This table holds calculated formation energy, lattice parameter a and band gap for 10 crystals with the cubic perovskite structure that contain oxygen. The method is LDA, and the program is GPAW.

| crystal | formation energy (eV/atom) | a (Å) | band gap (eV) |
|---|---|---|---|
| NaWO3 | −2.4806 | 3.8349 | 0.0 |
| AgWO3 | −1.7310 | 3.8472 | 0.0 |
| SrGeO3 | −2.6105 | 3.7753 | 0.3 |
| HfGeO3 | −2.3969 | 4.0319 | 1.5 |
| HfSnO3 | −2.6838 | 4.0722 | 1.7 |
| SrTiO3 | −3.5362 | 3.8612 | 1.9 |
| CaSnO3 | −2.4483 | 3.9693 | 2.2 |
| HfPbO3 | −2.7906 | 4.0824 | 2.4 |
| SrSiO3 | −3.1812 | 3.6320 | 3.2 |
| CaHfO3 | −3.5373 | 4.0384 | 3.6 |

Crystals with a higher formation energy mostly have a smaller band gap. NaWO3 and HfGeO3 are one counterexample. The formation energy of HfGeO3 (−2.3969 eV/atom) is higher than that of NaWO3 (−2.4806 eV/atom), but the band gap of HfGeO3 (1.5 eV) is larger than that of NaWO3 (0.0 eV). The band gap rises steadily down the group: HfGeO3 1.5 eV, HfSnO3 1.7 eV, HfPbO3 2.4 eV.